Listed here are 11 crystals with the rock-salt structure with their electron–phonon coupling constant, electron mean free path at 300 K, phonon-limited resistivity at 300 K and formation energy, calculated at the r2SCAN level using the unnamed plane-wave code.

| crystal | electron–phonon coupling λ | electron mean free path at 300 K (nm) | resistivity from phonons at 300 K (μΩ cm) | formation energy (eV/atom) |
|---|---|---|---|---|
| SnAs | 0.545 | 10.39 | 9.4 | -0.0590 |
| LuS | 0.894 | 3.54 | 27.2 | -2.1032 |
| TiN | 0.761 | 3.70 | 16.9 | -1.9514 |
| LaSe | 0.458 | 5.48 | 23.6 | -2.2582 |
| LaS | 0.428 | 6.47 | 18.3 | -2.4593 |
| ZrC | 0.192 | 21.11 | 18.1 | -1.0660 |
| TiC | 0.204 | 23.26 | 11.7 | -1.0440 |
| ScS | 0.912 | 2.61 | 34.1 | -2.1490 |
| LaTe | 0.497 | 4.87 | 30.3 | -1.8387 |
| NiH | 0.234 | 15.13 | 5.0 | -0.0084 |
| NiI | 0.445 | 5.40 | 17.1 | 0.1811 |

A higher formation energy usually goes with a lower phonon-limited resistivity at 300 K in this table. Compared with LaS, LaTe has a higher formation energy, -1.8387 eV/atom against -2.4593 eV/atom. Its phonon-limited resistivity at 300 K, however, is higher: 30.3 μΩ cm for LaTe and 18.3 μΩ cm for LaS. At 0.1811 eV/atom, the formation energy of NiI is the highest in the set. The lowest formation energy belongs to LaS, with -2.4593 eV/atom.